A table of change in volume per atom, maximum gap near the Fermi level and distance to the site's neighbours for point defects in crystals that contain aluminium

The table below lists the change in volume per atom, maximum gap near the Fermi level and distance to the site's neighbours of 13 point defects in crystals that contain aluminium, all calculated with LDA in CP2K 2026.2.

```
crystal      crystal structure                                              defect  change in volume (%)  max. gap near the Fermi level (eV)  mean distance to neighbours (Å)
AlBiO3                     R3c                          Ga-doped, cell of 40 atoms                   1.3                               2.605                             1.97
GaAlP2                   P-4m2                          Mg-doped, cell of 32 atoms                   1.1                               1.476                             2.47
Al2AsP                     R3m  14.3% Ge, −1.2% biaxial strain in the (0001) plane                   0.7                               1.010                             2.41
AlGa4P5                    R3m                          As-doped, cell of 30 atoms                   0.7                               1.449                             2.41
Sc2Al2InN5                 R3m                                             6.67% O                  -0.1                               1.265                             2.20
AlGaIn2P4                P-4m2                                            12.5% Sn                   0.5                               1.086                             2.53
AlGaIn2O6                P-6m2                                             5.56% F                   2.2                               1.663                             2.07
Al2O3                     R-3c                                            16.7% Br                  33.3                               2.482                             2.69
GaAl3N4                  Pm-3m                           S-doped, cell of 32 atoms                   6.1                               1.403                             2.25
Al5InSb6                    Pm                          Se-doped, cell of 24 atoms                  -1.1                               0.217                             2.60
Al3Ga2As3P2                 Cm                                             12.5% S                  -0.2                               1.285                             2.42
AlGa4Sb5                    Cm                          Si-doped, cell of 30 atoms                  -1.9                               0.500                             2.41
InAlN2                    P3m1                           O-doped, cell of 36 atoms                   0.7                               0.760                             2.09
```

Crystals with a larger maximum gap near the Fermi level tend to have a larger change in volume per atom as well, though there are exceptions. Counterexample: Al3Ga2As3P2 with 12.5% S, maximum gap near the Fermi level 1.285 eV, change in volume per atom -0.2 %, against O-doped InAlN2, maximum gap near the Fermi level 0.760 eV, change in volume per atom 0.7 %. The maximum gap near the Fermi level is larger for Al3Ga2As3P2 with 12.5% S, the change in volume per atom smaller.